Calculations with PBEsol, carried out in FLEUR MaX-R8.1, provide the surface energy and minimum direct gap of the 8 films that contain lithium listed in the table below.

| crystal | crystal structure | film | surface energy (J/m²) | minimum direct gap (eV) |
|---|---|---|---|---|
| LiCl(001) | rock salt | 15.4 Å | 0.177 | 6.04 |
| Li2Se(111) | antifluorite | 3.4 Å | 0.358 | 3.23 |
| LiH(110) | rock salt | 9.8 Å | 0.812 | 2.70 |
| LiAg2Br3(010) | Cmmm | 8.4 Å | 0.171 | 2.68 |
| Li4NCl(11-20) | R-3m | 7.2 Å | 0.576 | 1.49 |
| Li4PCl(11-20) | R-3m | 10.5 Å | 0.423 | 1.21 |
| Li3Bi(0001) | P6_3/mmc | 4.2 Å | 0.401 | 0.93 |
| LiCuO2(100) | C2/m | 12.5 Å | 0.246 | 0.65 |

Within this table, the surface energy and the minimum direct gap show no clear relation to each other. The minimum direct gap ranges from 0.65 eV for LiCuO2(100) to 6.04 eV for LiCl(001).